On the maximum instantaneous d-shell moment, maximum lasting d-shell moment and quasiparticle mass enhancement of crystals that contain aluminium

What follows is a table of 12 crystals that contain aluminium together with their maximum instantaneous d-shell moment, maximum lasting d-shell moment and quasiparticle mass enhancement. The values are not measured but calculated, using PBEsol+DMFT as implemented in w2dynamics. Before these calculations were made, the structures had been relaxed with a different method, r2SCAN. The calculations assume a paramagnet at 600 K. The mean atomic mass in the table is not a result of the calculations but follows directly from the chemical formula.

```
crystal      structure  max. instantaneous moment of a d shell (μB)  max. lasting moment of a d shell (μB)  mean atomic mass (u)  mass enhancement
Cr4AlGa         P4/nmm                                        1.967                                    0.3                    51             1.343
Nb4Al3          P6/mmm                                        1.750                                    0.2                    65             1.132
NbAlCo2        Heusler                                        1.709                                    0.6                    59             2.068
TiAl2Pt         P4/mmm                                        1.630                                    0.2                    74             1.134
Al5Fe3          P4/mmm                                        1.626                                    0.3                    38             1.392
Ti3AlN4          Pm-3m                                        1.426                                    0.1                    28             1.224
Ta2Al3Co          R-3m                                        1.401                                    0.2                    84             1.187
Al2CoIr        Heusler                                        1.353                                    0.2                    76             1.426
Al2Ru     antifluorite                                        1.341                                    0.1                    52             1.086
AlCo5Si4        P4/mmm                                        1.322                                    0.3                    43             1.488
Al4Ni3Pt          Cmmm                                        0.931                                    0.1                    60             1.125
Al3NiCu2         P-3m1                                        0.919                                    0.0                    44             1.037
```

Comparing the maximum lasting d-shell moment with the quasiparticle mass enhancement, one finds that the two mostly rise together, a larger maximum lasting d-shell moment going with a larger quasiparticle mass enhancement in most of the table. Compare Nb4Al3 and Ti3AlN4. Although the maximum lasting d-shell moment of Nb4Al3 is larger (0.2 μB against 0.1 μB), its quasiparticle mass enhancement (1.132) is smaller than the 1.224 of Ti3AlN4. Among these crystals the quasiparticle mass enhancement is largest for NbAlCo2, at 2.068, and smallest for Al3NiCu2, at 1.037.